# Band gaps of crystals of space group C222 that contain silicon

The table gives calculated values of the band gaps for 8 crystals of space group C222 that contain silicon. The calculations were done in CP2K with optB88-vdW. A separate method, PBE, was used to relax the crystal structures before these calculations were made. Unlike the other columns, the mean atomic mass was not calculated in the runs but simply worked out from the formula.

```
crystal   band gap (eV)  mean atomic mass (u)
TiSi2O6           4.037                  22.2
ZrSi2O6           4.974                  27.0
Si2SnO6           3.284                  30.1
HfSi2O6           4.932                  36.7
HfTi3Si8          0.000                  45.6
WMo2Si6           0.000                  60.5
Hf3TiSi8          0.000                  67.3
Ta2NbSi6          0.000                  69.3
```

When the crystals are compared, those with a larger band gap usually show a lower mean atomic mass, though there may be exceptions. An exception is ZrSi2O6: its band gap is larger than that of TiSi2O6 (4.974 eV against 4.037 eV), yet its mean atomic mass is higher (27.0 u against 22.2 u).

If the table is split, the 4 crystals that contain oxygen give a mean band gap of 4.307 eV, and the remaining crystals give 0.000 eV. The series TiSi2O6 4.037 eV, ZrSi2O6 4.974 eV, HfSi2O6 4.932 eV changes only one element, which moves down a group of the periodic table. The band gap does not change in a single direction along it.